## Table of density, mean nearest-neighbour distance and formation energy for crystals of space group C2

The table below lists density, mean nearest-neighbour distance and formation energy for 13 crystals of space group C2, all calculated with PBE in VASP.

| crystal | density (g/cm³) | mean nearest-neighbour distance (Å) | formation energy (eV/atom) |
|---|---|---|---|
| Sc2TaNbO8 | 6.019 | 1.9464 | -3.11 |
| TiMoN | 7.173 | 2.0486 | -0.83 |
| NaFeP2S7 | 2.284 | 2.1596 | -0.38 |
| Hf2Nb4B3C2 | 8.898 | 2.2315 | -0.64 |
| Hf4NbAlC6 | 10.483 | 2.2647 | -0.66 |
| Nb4AsN3 | 7.945 | 2.2790 | -0.66 |
| Al8CoCu3 | 4.415 | 2.4690 | -0.22 |
| In2Ag2SeS3 | 4.937 | 2.5398 | -0.43 |
| In2AsP | 4.972 | 2.6121 | -0.23 |
| Al8Ag2PtRu | 6.012 | 2.6334 | -0.24 |
| Cu3Pd7 | 10.724 | 2.6783 | -0.04 |
| K4Na4Si3GeAs8 | 2.953 | 2.7509 | -0.37 |
| CuAuSn4Bi4 | 9.348 | 2.8902 | 0.02 |

The mean nearest-neighbour distance ranges from 1.9464 Å for Sc2TaNbO8 to 2.8902 Å for CuAuSn4Bi4. Crystals with a larger mean nearest-neighbour distance tend to have a higher formation energy as well.

Against the trend, Nb4AsN3 combines a larger mean nearest-neighbour distance than NaFeP2S7 (2.2790 Å versus 2.1596 Å) with a lower formation energy (-0.66 eV/atom versus -0.38 eV/atom). In the comparison of K4Na4Si3GeAs8 with Al8CoCu3, too, the tendency does not hold. With 2.7509 Å, K4Na4Si3GeAs8 has the larger mean nearest-neighbour distance of the two (Al8CoCu3: 2.4690 Å), yet its formation energy of -0.37 eV/atom is lower than the -0.22 eV/atom found for Al8CoCu3. As with all calculations of this kind, the results do not show whether each crystal can be made, and some exist only on paper.